# Crystals of the WC type compared by formation energy, density, lattice parameter c and density of states near the Fermi level

The 7 crystals of the WC type in the table below are compared by their formation energy, density, lattice parameter c and density of states near the Fermi level. Every entry is a calculated value, obtained with AM05 as implemented in SIESTA.

```
crystal  formation energy (eV/atom)  density (g/cm³)   c (Å)  DOS within 0.2 eV of the Fermi level (states/eV per atom)
NbP                         −1.1012            6.604  3.3219                                                      0.259
SrLa                         0.1084            4.483  6.4466                                                      1.620
TiZn                        −0.0222            6.281  4.7577                                                      0.587
ZrHf                         0.0042           10.124  5.0685                                                      0.898
TiCu                         0.1131            6.730  4.5161                                                      1.068
TaN                         −1.4713           15.245  2.8696                                                      0.035
WN                          −0.3912           16.267  2.8811                                                      0.497
```

Crystals with a higher density of states near the Fermi level tend, on the whole, to have a higher formation energy as well. The tendency does not hold everywhere. For SrLa, the density of states near the Fermi level is 1.620 states/eV per atom, above the 1.068 states/eV per atom of TiCu, but the formation energy of SrLa, 0.1084 eV/atom, is lower than that of TiCu, 0.1131 eV/atom. The formation energy ranges from −1.4713 eV/atom for TaN to 0.1131 eV/atom for TiCu.